For this part of the work we calculated the mean nearest-neighbour distance, band gap, density and lattice parameter c of 9 crystals of space group I4/m that contain oxygen, using r2SCAN+rVV10 as implemented in the unnamed code, and the results are collected in the table below.

| crystal | mean nearest-neighbour distance (Å) | band gap (eV) | density (g/cm³) | c (Å) |
|---|---|---|---|---|
| Ba2CaWO6 | 2.136 | 3.34 | 6.7 | 8.41 |
| CaWPb2O6 | 2.090 | 2.37 | 8.8 | 8.38 |
| Sr2ZrTiO6 | 2.101 | 3.13 | 5.3 | 8.09 |
| MgMoPb2O6 | 2.072 | 1.69 | 8.4 | 8.02 |
| Sr2TiSnO6 | 2.093 | 3.65 | 5.8 | 8.01 |
| Ca2ZrTiO6 | 2.059 | 3.37 | 4.3 | 8.00 |
| Sr2MgMoO6 | 2.063 | 2.57 | 5.3 | 7.94 |
| Ca2ScVO6 | 1.995 | 1.95 | 4.0 | 7.84 |
| Mg2ZrTiO6 | 2.008 | 3.14 | 4.2 | 7.73 |

On the whole, crystals with a larger mean nearest-neighbour distance also tend to have a larger lattice parameter c, although the trend is not without exceptions. This tendency does not hold everywhere. Sr2ZrTiO6 has a larger mean nearest-neighbour distance than CaWPb2O6 (2.101 Å against 2.090 Å), yet its lattice parameter c of 8.09 Å is smaller than the 8.38 Å of CaWPb2O6. The values Mg2ZrTiO6 7.73 Å, Ca2ZrTiO6 8.00 Å, Sr2ZrTiO6 8.09 Å show the lattice parameter c rising with every step down the group of the one element that changes. Among these crystals, Ba2CaWO6 has the largest lattice parameter c, at 8.41 Å, while Mg2ZrTiO6 has the smallest, at 7.73 Å.